## Elastic constant C11 and lattice parameter a across crystals with the rock-salt structure

The table below lists the elastic constant C11 and lattice parameter a of 9 crystals with the rock-salt structure, calculated with PBE+D3(BJ) in CP2K 2026.2.

| crystal | C11 (GPa) | a (Å) |
|---|---|---|
| RbCl | 40 | 6.63 |
| KCl | 46 | 6.29 |
| InAs | 152 | 5.68 |
| CdSe | 129 | 5.67 |
| BaO | 134 | 5.56 |
| SnP | 180 | 5.55 |
| LuS | 300 | 5.31 |
| LiCl | 74 | 5.03 |
| CdO | 202 | 4.75 |

The elastic constant C11 ranges from 40 GPa for RbCl up to 300 GPa for LuS. In general, where the lattice parameter a is larger, the elastic constant C11 is lower, with some exceptions. InAs does not fit this tendency. Its lattice parameter a is larger than that of LiCl (5.68 Å against 5.03 Å), yet its elastic constant C11 is higher (152 GPa against 74 GPa). Splitting the table helps here: 3 crystals contain chlorine, with a mean elastic constant C11 of 53 GPa, against 183 GPa for the others.